Table of calculated c-axis Drude plasma energy, density of states near the Fermi level and basal-plane product of resistivity and mean free path for crystals of two elements

The table below lists the c-axis Drude plasma energy, density of states near the Fermi level and basal-plane product of resistivity and mean free path of 9 crystals of two elements, calculated at the WC level with FLEUR. Prior to these calculations, all structures were relaxed with PBEsol. The mean atomic mass is not a calculated result but follows directly from the chemical formula.

| crystal | structure | c-axis Drude plasma energy (eV) | mean atomic mass (u) | DOS within 0.2 eV of the Fermi level (states/eV per atom) | basal-plane product of resistivity and mean free path (×10⁻¹⁶ Ω m²) |
|---|---|---|---|---|---|
| CuIr | P4/mmm | 6.3 | 127.9 | 1.5 | 4.05 |
| TiAl | P4/mmm | 4.6 | 37.4 | 0.9 | 8.05 |
| CuMo | P4/mmm | 4.7 | 79.7 | 0.7 | 4.74 |
| MoP | WC type | 6.1 | 63.5 | 0.4 | 12.51 |
| AlAg | R-3m | 7.1 | 67.4 | 0.3 | 7.45 |
| MgAg | R-3m | 8.7 | 66.1 | 0.3 | 9.13 |
| MoC | WC type | 3.9 | 54.0 | 0.2 | 15.21 |
| ZrH2 | I4/mmm | 3.9 | 31.1 | 0.2 | 20.27 |
| WC | WC type | 3.2 | 97.9 | 0.1 | 23.37 |

Among the crystals in the table, MgAg has the highest c-axis Drude plasma energy (8.7 eV), whereas WC has the lowest (3.2 eV). A lower c-axis Drude plasma energy is mostly found in crystals whose basal-plane product of resistivity and mean free path is larger. This trend does not hold for every pair, however. Of MgAg and CuMo, MgAg has the larger basal-plane product of resistivity and mean free path (9.13 ×10⁻¹⁶ Ω m² against 4.74 ×10⁻¹⁶ Ω m²), yet its c-axis Drude plasma energy (8.7 eV) is higher than that of CuMo (4.7 eV).